# Computed volume per atom and elastic constant C44 for a set of crystals that contain sodium

We calculate the volume per atom and elastic constant C44 of 18 crystals that contain sodium with r2SCAN, using GPAW 26.7.0, and collect the results in the table below.

```
crystal,volume per atom (Å³),C44 (GPa)
NaAuTe (P6_3/mmc),26.68,6
NaTiAs (P4/nmm),20.98,21
NaPt2 (cubic Laves),17.71,86
NaLi5Bi2 (P3m1),22.87,13
NaHg (CsCl type),25.08,16
CsNa2As (Heusler),28.74,0
NaCuSe (P4/nmm),18.79,23
NaLi2P (Heusler),15.21,33
NaLi5Sb2 (P3m1),21.44,15
NaLiS (P6_3/mmc),17.70,26
Cs2NaInCl6 (Fm-3m),29.43,12
NaLi2As (Heusler),16.48,32
NaAlGe (half-Heusler),21.06,31
Na2Se (Pn-3m),40.73,3
NaAlTe2 (I-42d),33.84,14
KNaHI (P4mm),31.85,0
Na3PSe4 (I-43m),24.43,4
NaI (rock salt),33.82,8
```

Sort the table by volume per atom, and the elastic constant C44 mostly decreases along it. NaAlTe2 and Na3PSe4 go against the tendency. The volume per atom of NaAlTe2 is larger (33.84 Å³, compared with 24.43 Å³), and still its elastic constant C44 is higher: 14 GPa compared with 4 GPa.